## Change in volume per atom and maximum gap near the Fermi level for a set of point defects in crystals that contain aluminium

The table lists change in volume per atom and maximum gap near the Fermi level for 8 point defects in crystals that contain aluminium, calculated with r2SCAN in VASP 6.6.1.

| crystal | crystal structure | defect | change in volume (%) | max. gap near the Fermi level (eV) |
|---|---|---|---|---|
| YScAl4N6 | Cm | C-doped, cell of 36 atoms | 0.919 | 1.4 |
| Al4Ga2AsP5 | Cm | Pb-doped, cell of 36 atoms | 2.303 | 1.2 |
| AlIn2N3 | P3m1 | Ge-doped, cell of 36 atoms | 1.141 | 0.2 |
| Al2O3 | C2/m | Ge-doped, cell of 30 atoms | 2.990 | 3.0 |
| Al5GaAs6 | Pmm2 | C-doped, cell of 24 atoms | -5.109 | 1.5 |
| AlN | wurtzite | 25% C | 4.452 | 2.9 |
| Al3GaP4 | Cc | 6.25% C | -2.994 | 1.7 |
| AlSb | zinc blende | P-doped, cell of 32 atoms | -2.261 | 1.4 |

- No crystal in the table exceeds AlN with 25% C in change in volume per atom (4.452 %), and none falls below C-doped Al5GaAs6 (-5.109 %).
- A plot of maximum gap near the Fermi level against change in volume per atom for these crystals would show scatter rather than a trend.
- If the table is split, the 3 crystals that contain gallium come to a mean change in volume per atom of -1.933 %, the rest to 1.448 %.